**Poisson's ratio, shear modulus, elastic constant C44 and effective hole mass computed for crystals that contain indium**

For 6 crystals that contain indium, the table reports Poisson's ratio, shear modulus, elastic constant C44 and effective hole mass as obtained from calculations with PBE. These calculations were carried out in the unnamed plane-wave code.

<table>
<tr><th>crystal</th><th>structure</th><th>Poisson's ratio</th><th>shear modulus (GPa)</th><th>C44 (GPa)</th><th>hole mass (mₑ)</th></tr>
<tr><td>Al2In3P5</td><td>R3m</td><td>0.2724</td><td>36</td><td>32</td><td>0.23</td></tr>
<tr><td>InP</td><td>zinc blende</td><td>0.2765</td><td>31</td><td>41</td><td>0.09</td></tr>
<tr><td>Ga3InO6</td><td>R3</td><td>0.3175</td><td>74</td><td>62</td><td>1.55</td></tr>
<tr><td>In2MoO6</td><td>P4_2/mnm</td><td>0.3190</td><td>67</td><td>59</td><td>2.08</td></tr>
<tr><td>V2In4O7</td><td>P-3m1</td><td>0.3697</td><td>9</td><td>7</td><td>0.27</td></tr>
<tr><td>AlInCdO4</td><td>R3m</td><td>0.3755</td><td>40</td><td>27</td><td>2.91</td></tr>
</table>

Crystals with a larger effective hole mass tend to have a higher Poisson's ratio. A counterexample is found in Al2In3P5 and InP. With 0.23 mₑ against 0.09 mₑ, Al2In3P5 has the larger effective hole mass. With 0.2724 against 0.2765, its Poisson's ratio is still lower than that of InP. The effective hole mass ranges from 0.09 mₑ for InP to 2.91 mₑ for AlInCdO4.